Calculated volume per atom and maximum atomic spin moment for crystals that contain rhodium

Calculated values of volume per atom and maximum atomic spin moment are given for 11 crystals that contain rhodium. The calculations used PBE+U in VASP. The mean atomic mass column follows directly from each formula and was not calculated. These results say nothing about whether every crystal listed can be made, and some of them exist only on paper.

```
crystal      structure  volume per atom (Å³)  mean atomic mass (u)  max. spin moment of an atom (μB)
Eu2RhIrGe2      Pmc2_1                  20.6                   124                              6.72
Eu3RhB4           Immm                  19.3                    75                              6.78
GdRh4Ge4Sn2      I-42m                  19.2                   100                              6.91
Gd2Rh12Sb7         P-3                  18.6                   114                              6.91
EuRh3Ge7          R-3c                  17.6                    88                              6.69
EuRhBC            P4_1                  15.8                    69                              6.65
Eu3Rh8B6          Fmmm                  14.1                    79                              6.71
Gd2Rh9B4C2      P6/mmm                  13.6                    77                              6.90
GdNi8Rh2Si2     P4/nmm                  12.8                    68                              6.89
Mn3CdRh8O16      P-4m2                  12.0                    48                              4.57
Cr2RhP2O10      P2_1/c                  11.7                    29                              2.86
```

The volume per atom of Eu2RhIrGe2 is the largest in the table, at 20.6 Å³, and that of Cr2RhP2O10 the smallest, at 11.7 Å³. As a tendency, a larger volume per atom goes with a higher mean atomic mass. For Eu3RhB4 and EuRh3Ge7 the order is different: Eu3RhB4 has the larger volume per atom (19.3 Å³ versus 17.6 Å³), while its mean atomic mass (75 u) is lower than that of EuRh3Ge7 (88 u). The mean volume per atom is 19.1 Å³ over the 3 crystals that contain germanium and 14.7 Å³ over the remainder.